We report the shear modulus, bulk modulus and mean nearest-neighbour distance of 13 crystals of space group P2/m, calculated at the PET-MAD-S 1.6 level with UPET. We list the mean atomic mass for reference. It follows from the formula.

| crystal | shear modulus (GPa) | bulk modulus (GPa) | mean atomic mass (u) | mean nearest-neighbour distance (Å) |
|---|---|---|---|---|
| Pb4Te2SeS | 22 | 44.66 | 149.38 | 3.1068 |
| Ge2Sn4Te3Se3 | 27 | 45.52 | 103.32 | 3.0187 |
| Ta5Nb | 31 | 130.38 | 166.28 | 2.8548 |
| YInB2N4 | 35 | 123.88 | 35.17 | 1.5804 |
| Al5Cu | 45 | 94.34 | 33.08 | 2.6883 |
| AlAgB4C4 | 76 | 151.24 | 22.61 | 1.6848 |
| Ta2Mo2CN | 83 | 261.92 | 96.64 | 2.1318 |
| WMo3 | 104 | 189.33 | 117.92 | 2.7347 |
| Hf2TiN2 | 111 | 185.15 | 86.57 | 2.1928 |
| V6CN5 | 124 | 276.17 | 32.31 | 2.0206 |
| ZrHf5N6 | 131 | 225.27 | 88.98 | 2.2532 |
| YSc2Al3N6 | 138 | 176.78 | 28.65 | 2.0526 |
| HfTiMo2N4 | 171 | 272.07 | 59.29 | 2.1792 |

The bulk modulus and the shear modulus broadly rise together: where the bulk modulus is higher, the shear modulus is mostly higher. For Ta2Mo2CN and YSc2Al3N6 the pattern is reversed: Ta2Mo2CN leads in bulk modulus (261.92 GPa against 176.78 GPa), yet its shear modulus is lower (83 GPa against 138 GPa). The 3 crystals that contain hafnium have a mean shear modulus of 138 GPa, compared with 68 GPa for the rest.